Computed density, density of states near the Fermi level, formation energy and mean nearest-neighbour distance of crystals of two elements

The table lists density, density of states near the Fermi level, formation energy and mean nearest-neighbour distance for 8 crystals of two elements. We compute every value with PBE, running VASP.

\begin{tabular}{lrrrrr}
\hline
crystal & structure & density (g/cm³) & DOS within 0.2 eV of the Fermi level (states/eV per atom) & formation energy (eV/atom) & mean nearest-neighbour distance (Å) \\
\hline
PtRu5 & P-6m2 & 13.8 & 1.0 & 0.0076 & 2.64 \\
Ni4N & P-43m & 7.7 & 0.9 & 0.1970 & 1.75 \\
Ni3Bi4 & C2/m & 11.2 & 0.5 & 0.0127 & 2.74 \\
AlPb & R-3m & 7.6 & 0.5 & 0.2842 & 3.24 \\
TaGa & P4/mmm & 12.5 & 0.4 & -0.1000 & 2.85 \\
Au2Sn & P6\_3/mmc & 13.5 & 0.3 & -0.0286 & 2.88 \\
LiHg & CsCl type & 9.3 & 0.3 & -0.3930 & 2.89 \\
Ge4C & I-4m2 & 5.4 & 0.1 & 0.4294 & 2.27 \\
\hline
\end{tabular}

Of all these crystals, LiHg shows the lowest formation energy at -0.3930 eV/atom, while Ge4C reaches 0.4294 eV/atom, the highest formation energy here. If we compare any two crystals, the one with the higher formation energy most often has the lower density. PtRu5 breaks this: its formation energy is 0.0076 eV/atom against -0.3930 eV/atom for LiHg, so it has the higher formation energy, yet its density of 13.8 g/cm³ is higher than the 9.3 g/cm³ of LiHg.